# Formation energy, volume per atom, effective hole mass and Debye temperature across a set of crystals that contain nitrogen

Here we look at 8 crystals that contain nitrogen. For each one, the formation energy, volume per atom, effective hole mass and Debye temperature were computed with PBE, using Quantum ESPRESSO, and the results are collected in the table.

| crystal | formation energy (eV/atom) | volume per atom (Å³) | hole mass (mₑ) | elastic Debye temperature (K) |
|---|---|---|---|---|
| Mg4HfN4 (P-43m) | -0.755 | 13.3 | 1.241 | 558.83 |
| YSc2InN4 (P4/mmm) | -1.241 | 12.8 | 0.364 | 636.26 |
| ScIn2N3 (P-3m1) | -0.422 | 12.5 | 0.420 | 538.42 |
| YSc2GaN4 (P4/mmm) | -1.301 | 12.1 | 0.335 | 685.85 |
| B4P3N (P-43m) | -0.280 | 10.2 | 0.280 | 1160.91 |
| LiZnN (half-Heusler) | -0.268 | 9.9 | 0.226 | 639.59 |
| B2PN (P3m1) | -0.246 | 8.8 | 0.327 | 1217.46 |
| InB3N4 (P-43m) | -0.163 | 8.1 | 0.968 | 857.90 |

Of all the crystals listed, B2PN has the highest Debye temperature and ScIn2N3 the lowest Debye temperature, with 1217.46 K and 538.42 K. In this table, Debye temperature and volume per atom tend to pull against each other, with a higher Debye temperature in most cases pairing with a smaller volume per atom.

The trend breaks for Mg4HfN4 and ScIn2N3: Mg4HfN4 has a higher Debye temperature (558.83 K, against 538.42 K for ScIn2N3), but the volume per atom of Mg4HfN4 is larger, at 13.3 Å³ against 12.5 Å³. The 3 crystals that contain boron have a mean Debye temperature of 1078.76 K. For the others the mean is 611.79 K. YSc2InN4 and LiZnN have nearly the same Debye temperature, 636.26 K and 639.59 K, but clearly different volume per atom: 12.8 Å³ against 9.9 Å³.

As a rule, volumes from PBE come out slightly larger than measured values, so the densities come out slightly too low.